Densities of states near the Fermi level were calculated for 8 crystals of space group Amm2 with SCAN in GPAW and are collected below. Geometry from a prior relaxation with PBEsol. The mean atomic mass needs no calculation and is given from the formula.

```
crystal	mean atomic mass (u)	DOS within 0.2 eV of the Fermi level (states/eV per atom)
Ni4CuAuSn2	91.59	0.566
Ta2Si3Ge	86.46	0.269
NbSi3Ge2C2	43.31	0.293
HfTiGe2	92.90	0.396
AuSbSeS	107.44	0.228
VMoSi3Ge	50.63	0.340
ZrMoSi3Ge	57.34	0.371
IrMoO5	52.60	0.237
```

No clear relation between density of states near the Fermi level and mean atomic mass in this table. Range of density of states near the Fermi level: from 0.228 states/eV per atom for AuSbSeS to 0.566 states/eV per atom for Ni4CuAuSn2.